Below are the effective electron mass and band gap of 10 crystals that contain potassium. Each value comes from a PBE calculation carried out in SIESTA. The crystal structures had been relaxed beforehand with a different method, r2SCAN.

\begin{tabular}{lrrr}
\hline
crystal & structure & electron mass (mₑ) & band gap (eV) \\
\hline
KHf2BiO6 & Amm2 & 1.09 & 3.495 \\
KLaHf2O6 & Amm2 & 0.63 & 3.487 \\
KLaHf2O6 & P4/mmm & 0.58 & 3.463 \\
KYHf2O6 & P4/mmm & 0.50 & 3.055 \\
KHf2BiO6 & P4/mmm & 0.45 & 2.159 \\
K2SeBr6 & Fm-3m & 0.34 & 1.497 \\
KCa4AsO3 & P-6m2 & 0.40 & 1.363 \\
CsKPtC2 & P2/c & 0.35 & 1.193 \\
K2PtC2 & P-3m1 & 0.27 & 1.035 \\
CsKPtC2 & P2/m & 0.27 & 0.763 \\
\hline
\end{tabular}

At 3.495 eV, the band gap of KHf2BiO6 (Amm2) is the largest in the table. At the other end stands CsKPtC2 (P2/m), whose band gap of 0.763 eV is the smallest. On the whole, the band gap is larger where the effective electron mass is larger, although the rule is not strict. KCa4AsO3 and K2SeBr6 provide a counterexample. The effective electron mass of KCa4AsO3 is larger (0.40 mₑ against 0.34 mₑ), but the band gap of KCa4AsO3 is smaller (1.363 eV against 1.497 eV). Among the crystals, 5 contain hafnium. Their band gap averages 3.132 eV, while that of the others averages 1.170 eV.